Minimum direct gaps for crystals that contain tin

This table holds calculated minimum direct gaps for 11 crystals that contain tin. The method is G0W0@PBE, and the program is ABINIT 10.8.3. All crystal structures had first been relaxed with r2SCAN. Unlike the other columns, mean atomic mass is taken from the formula rather than calculated.

```
crystal           structure  minimum direct gap (eV)  mean atomic mass (u)
KSnI3      cubic perovskite                      0.8                107.70
CsSnBr3    cubic perovskite                      1.1                 98.27
CsSnBrCl2            P4/mmm                      1.3                 80.48
KSnAs                P6_3mc                      0.6                 77.58
SiSn               wurtzite                      0.6                 73.40
SnC             zinc blende                      1.2                 65.36
KSnP                 P6_3mc                      1.4                 62.93
HfSnO4                P-4m2                      3.4                 60.20
SrAlSnH                P3m1                      1.6                 58.58
SrSnO3     cubic perovskite                      3.8                 50.87
GeSnO4                 Cmmm                      2.6                 42.56
```

Mean minimum direct gap: 3.3 eV for the 3 crystals that contain oxygen, 1.1 eV for the rest. Crystals with a higher mean atomic mass mostly have a smaller minimum direct gap. Compare CsSnBr3 with SiSn. With 98.27 u, CsSnBr3 has the higher mean atomic mass (against 73.40 u), yet its minimum direct gap of 1.1 eV is larger than the 0.6 eV of SiSn.